# Survey of minimum direct gaps in crystals of space group Immm

For 9 crystals of space group Immm, the minimum direct gaps were calculated with PBE in CP2K. The results follow. Prior to the calculations, each structure was relaxed using PBEsol. The mean atomic mass follows directly from each formula and is not a calculated quantity.

```
crystal     mean atomic mass (u)  minimum direct gap (eV)
Hf3SnO8                     65.2                     2.66
ZrHf2O6                     60.5                     3.69
Hf2TiO6                     55.6                     1.80
YSc2In2N5                   47.8                     1.20
Na4AgBr2F3                  41.7                     1.65
Sc2InN3                     41.1                     1.65
Zr2GeO6                     39.0                     1.08
Sc2GaN3                     33.6                     1.71
HfSi3O8                     32.6                     3.69
```

No clear relation between mean atomic mass and minimum direct gap is apparent in this table. Averaged over the 4 crystals that contain hafnium, the minimum direct gap is 2.96 eV. The remaining crystals average 1.46 eV.